Calculated elastic constant C33, Debye temperature, longitudinal speed of sound and density of crystals of space group P4/mmm that contain oxygen

I ran PBEsol calculations in GPAW 26.7.0 for 8 crystals of space group P4/mmm that contain oxygen, and the table below gives the elastic constant C33, Debye temperature, longitudinal speed of sound and density that came out of them.

```json
[
  {"crystal": "SrCrO2", "C33 (GPa)": 131.7, "elastic Debye temperature (K)": 495, "longitudinal speed of sound (km/s)": 6.244, "density (g/cm³)": 5.371},
  {"crystal": "BaPdO2", "C33 (GPa)": 139.1, "elastic Debye temperature (K)": 377, "longitudinal speed of sound (km/s)": 5.127, "density (g/cm³)": 7.301},
  {"crystal": "CaHfSO2", "C33 (GPa)": 199.8, "elastic Debye temperature (K)": 460, "longitudinal speed of sound (km/s)": 6.319, "density (g/cm³)": 5.588},
  {"crystal": "SrMgO2", "C33 (GPa)": 224.6, "elastic Debye temperature (K)": 567, "longitudinal speed of sound (km/s)": 6.981, "density (g/cm³)": 4.309},
  {"crystal": "MgCdO2", "C33 (GPa)": 240.0, "elastic Debye temperature (K)": 501, "longitudinal speed of sound (km/s)": 6.347, "density (g/cm³)": 6.088},
  {"crystal": "ScAlIn2O6", "C33 (GPa)": 266.3, "elastic Debye temperature (K)": 465, "longitudinal speed of sound (km/s)": 6.445, "density (g/cm³)": 5.819},
  {"crystal": "CaTaNO2", "C33 (GPa)": 451.2, "elastic Debye temperature (K)": 592, "longitudinal speed of sound (km/s)": 7.328, "density (g/cm³)": 6.956},
  {"crystal": "Na2TaNbO6", "C33 (GPa)": 452.2, "elastic Debye temperature (K)": 640, "longitudinal speed of sound (km/s)": 7.862, "density (g/cm³)": 5.628}
]
```

The density ranges from 4.309 g/cm³ for SrMgO2 up to 7.301 g/cm³ for BaPdO2. The elastic constant C33 and the density do not seem to be connected in any obvious way here.